# Crystals of four elements and their calculated Debye temperature and bulk modulus

Listed below are the Debye temperature and bulk modulus of 10 crystals of four elements, as calculated using PET-OMAD-S and the UPET code.

| crystal | structure | elastic Debye temperature (K) | bulk modulus (GPa) |
|---|---|---|---|
| Li4Al3GaC4 | P-43m | 953 | 131.9 |
| Nb4AlRuC2 | P-3m1 | 479 | 197.0 |
| Al2InBiP2 | Cm | 277 | 60.2 |
| TaAl7Rh3W | P312 | 391 | 159.0 |
| Al3Ga2In2Sb7 | I-4m2 | 233 | 46.3 |
| Zn2GaAgS4 | Pmn2_1 | 303 | 72.7 |
| Zn2AlAgSe4 | I-42m | 250 | 61.5 |
| ScGaInN3 | P-3m1 | 578 | 189.3 |
| Ta2Nb2VN5 | P-6m2 | 655 | 309.7 |
| Ga2CuPSe2 | I-4m2 | 307 | 71.9 |

The bulk modulus is highest for Ta2Nb2VN5 (309.7 GPa) and lowest for Al3Ga2In2Sb7 (46.3 GPa). There is a tendency for the bulk modulus to increase along with the Debye temperature: crystals with a higher Debye temperature mostly have a higher bulk modulus. An exception is Li4Al3GaC4: its Debye temperature (953 K) is higher than that of Nb4AlRuC2 (479 K), yet its bulk modulus (131.9 GPa) is lower than that of Nb4AlRuC2 (197.0 GPa).